The net spin moments per atom shown here for 15 crystals of three elements were not measured but calculated, with LAK as implemented in VASP 6.6.1. The crystal structures had been relaxed beforehand with PBEsol. The mean atomic mass given in the table was not a result of the calculations but followed directly from the chemical formula.

```
crystal   structure  mean atomic mass (u)  net moment per atom (μB)
FeCoNi         P3m1                  57.8                      1.79
EuAl2In2       Imm2                  87.1                      1.40
TiFeO3          R-3                  30.3                      0.80
InFeMo         I4mm                  88.9                      0.65
Li2MnO3        C2/m                  19.5                      0.50
K2NiO2       I4/mmm                  33.8                      0.40
VNiPt        P4/nmm                 101.6                      0.39
Sr3Ru2O7     I4/mmm                  48.1                      0.34
SrLi9Co2     P6/mmm                  22.3                      0.33
TaRuO4         Cmmm                  57.7                      0.17
VWO5           Amm2                  45.0                      0.13
MnCuO2          P-1                  37.6                      0.00
MnSnO3          R-3                  44.3                      0.00
FeNi2Pt        Pmmm                  92.1                      0.00
LiVS2          C2/m                  30.5                      0.00
```

For FeCoNi and TaRuO4, the mean atomic mass nearly coincided (57.8 u against 57.7 u), but the net spin moment per atom did not (1.79 μB against 0.17 μB). Within this set of crystals, the mean atomic mass and the net spin moment per atom showed no clear connection. Among the crystals in the table, 4 contain iron. Their mean net spin moment per atom was 0.81 μB, while that of the others was 0.33 μB.